Calculated mean nearest-neighbour distance and surface energy across films with (10-10) faces that contain nitrogen

Using UPET with PET-OMat-S, we calculated the mean nearest-neighbour distance and surface energy of 11 films with (10-10) faces that contain nitrogen, and the results are collected in the table.

```
crystal         crystal structure    film  mean nearest-neighbour distance (Å)  surface energy (J/m²)
ZrN(10-10)              NiAs type  11.1 Å                                 2.26                   1.51
InN(10-10)               wurtzite  15.5 Å                                 2.15                   1.20
Mo2N(10-10)              P6_3/mmc   9.9 Å                                 2.14                   2.43
ScAlN2(10-10)                R-3m   5.3 Å                                 1.92                   2.28
VMoN2(10-10)             P6_3/mmc   4.8 Å                                 2.02                   2.12
BN(10-10)                wurtzite   4.4 Å                                 1.42                  -0.39
Ta5NbN6(10-10)              P-62m   9.0 Å                                 2.05                   2.81
AlN(10-10)               wurtzite  16.2 Å                                 1.87                   2.17
Zr2HfN3(10-10)              P-3m1  11.0 Å                                 2.18                   2.27
Sc2GaN3(10-10)              P-3m1   8.2 Å                                 2.04                   2.48
Zr2VN3(10-10)               P-3m1   5.4 Å                                 2.04                   2.06
```

At 2.81 J/m², the surface energy of Ta5NbN6(10-10) is the highest listed. BN(10-10) sits at the other end with -0.39 J/m². Sorted by mean nearest-neighbour distance, the crystals fall in no recognizable order of surface energy.